**Table of density and volume per atom for crystals of space group Cmcm**

This table holds calculated values, not measured ones: the density and volume per atom of 12 crystals of space group Cmcm, obtained with SevenNet-0 in SevenNet. The column for mean atomic mass needs no calculation. It follows from the formula of each crystal.

| crystal | density (g/cm³) | volume per atom (Å³) | mean atomic mass (u) |
|---|---|---|---|
| CeNiSi2 | 6.2 | 16.962 | 63.7 |
| Pt | 20.6 | 15.737 | 195.1 |
| VCrO4 | 3.8 | 12.303 | 27.8 |
| LaAu | 9.9 | 28.209 | 167.9 |
| BaZnO2 | 6.0 | 16.195 | 58.7 |
| NiAgO2 | 6.9 | 12.025 | 49.6 |
| MgMoO4 | 3.7 | 13.861 | 30.7 |
| BiPO4 | 6.1 | 13.847 | 50.7 |
| TaSi2 | 8.8 | 14.991 | 79.0 |
| CdSO4 | 4.5 | 12.773 | 34.7 |
| Y3NbO7 | 5.3 | 13.478 | 42.9 |
| Hf3Ni2Si3 | 10.0 | 15.307 | 92.1 |

A larger volume per atom usually goes with a higher mean atomic mass here. Compare MgMoO4 with NiAgO2. Although MgMoO4 has the larger volume per atom, 13.861 Å³ against 12.025 Å³, its mean atomic mass of 30.7 u is lower than that of NiAgO2, 49.6 u. A further exception is CeNiSi2. Its volume per atom is larger than that of Pt (16.962 Å³ against 15.737 Å³), yet its mean atomic mass is lower (63.7 u against 195.1 u). Of all the crystals here, LaAu has the largest volume per atom (28.209 Å³), while NiAgO2 has the smallest (12.025 Å³).